Computed minimum direct gaps: crystals that contain silicon

mBJ calculations in VASP 6.6.1 give the minimum direct gaps shown below for 13 crystals that contain silicon. All crystal structures had been relaxed with r2SCAN before these calculations. Only the mean atomic mass is not a calculated quantity, as it is set by the formula.

| crystal | structure | minimum direct gap (eV) | mean atomic mass (u) |
|---|---|---|---|
| Cu2HgSiTe4 | I-42m | 0.5 | 108 |
| Si2Sn | I-4m2 | 0.9 | 58 |
| KLaSiS4 | P2_1/m | 3.0 | 48 |
| HfSiO4 | P-3m1 | 6.8 | 45 |
| ZrHfSi2O8 | Pmmm | 3.4 | 38 |
| HfSi2GeO8 | Pmmm | 3.5 | 36 |
| HfTiSi2O8 | P2 | 3.6 | 34 |
| Si3GeC2 | Cc | 0.9 | 30 |
| TiSi2GeO8 | P-1 | 3.1 | 25 |
| TiSi3O8 | Cmmm | 3.1 | 22 |
| SiC | P3m1 | 4.1 | 20 |
| BeSiN2 | Pna2_1 | 6.9 | 16 |
| Li2SiO3 | Cmc2_1 | 8.0 | 15 |

Li2SiO3 shows the largest minimum direct gap here (8.0 eV), while Cu2HgSiTe4 shows the smallest (0.5 eV). A higher mean atomic mass mostly goes with a smaller minimum direct gap. This does not hold for HfSiO4 and TiSi3O8. Although HfSiO4 has the higher mean atomic mass (45 u against 22 u), its minimum direct gap of 6.8 eV is larger than the 3.1 eV of TiSi3O8.